# Results for crystals that contain lead: shear modulus, bulk modulus and transverse speed of sound

This table contains shear modulus, bulk modulus and transverse speed of sound of 8 crystals that contain lead. The values come from PBE calculations run in CP2K. The mean atomic mass is not a calculated result. It follows from the chemical formula.

| crystal | mean atomic mass (u) | shear modulus (GPa) | bulk modulus (GPa) | transverse speed of sound (km/s) |
|---|---|---|---|---|
| Sc3PbC (Pm-3m) | 71 | 77 | 97.4 | 3.532 |
| SrPbO3 (cubic perovskite) | 69 | 61 | 99.5 | 2.931 |
| Ge9Pb (Imm2) | 86 | 36 | 52.8 | 2.546 |
| SnPb3S4 (P4/mmm) | 109 | 30 | 51.5 | 2.118 |
| Pb2SeS (Pmn2_1) | 131 | 25 | 43.2 | 1.816 |
| CdPb2Te2Se (P-3m1) | 143 | 19 | 43.8 | 1.578 |
| Ge3Sn3Pb4 (Imm2) | 140 | 16 | 33.3 | 1.552 |
| Pb6Te2Se3S (Cm) | 147 | 13 | 24.9 | 1.348 |

For every pair of crystals in the table, the one with the larger value of transverse speed of sound also has the larger value of shear modulus. Averaged over the 3 entries that contain selenium, the shear modulus is 19 GPa, compared with 44 GPa for the rest.